This table holds calculated values of the minimum direct gaps for 17 crystals that contain indium. The calculations were done in Quantum ESPRESSO 7.5 at the AM05 level. All structures had first been relaxed with PBE, and the calculations were then done on those structures. We should keep in mind that the mean atomic mass comes from the formula alone, not from the calculations.

```
crystal,minimum direct gap (eV),mean atomic mass (u)
Cs2InCuBr6 (I4/mmm),1.00,92.36
Al2InSb3 (P3m1),0.41,89.01
Al3In2Sb4As (Imm2),0.26,87.25
Lu2InN3 (Immm),1.50,84.46
GaInAsP (I2_12_12_1),0.25,72.61
AlIn2AsP2 (P3m1),0.75,65.58
Al2InAs2P (Imm2),1.05,58.27
LuScIn2O6 (P-3m1),2.13,54.56
Y2GaInN4 (I-4m2),1.51,52.30
Ga2InN3 (P3m1),0.34,49.38
Y2ScInN4 (I-4m2),0.77,49.20
Y2AlInN4 (I-4m2),1.66,46.96
ScGaIn2O6 (R3),2.30,44.03
Sc2InN3 (Immm),1.59,41.13
ScAlIn2O6 (R3),2.70,39.76
In2Si2O7 (C2/m),2.64,36.16
Al2InBN4 (Pm),1.92,29.45
```

For the minimum direct gap, the two extremes are ScAlIn2O6, at 2.70 eV, and GaInAsP, at 0.25 eV. Crystals with a larger minimum direct gap mostly have a lower mean atomic mass, although this is a tendency rather than a strict rule.

Not every pair follows this. Although Lu2InN3 has a larger minimum direct gap than Ga2InN3 (1.50 eV against 0.34 eV), its mean atomic mass is higher (84.46 u against 49.38 u). The minimum direct gap of Lu2InN3 (1.50 eV) is close to that of Y2GaInN4 (1.51 eV). Their mean atomic mass, however, is quite different, 84.46 u for Lu2InN3 and 52.30 u for Y2GaInN4. Averaged over the 4 crystals that contain oxygen, the minimum direct gap is 2.44 eV, compared with 1.00 eV for the remaining crystals.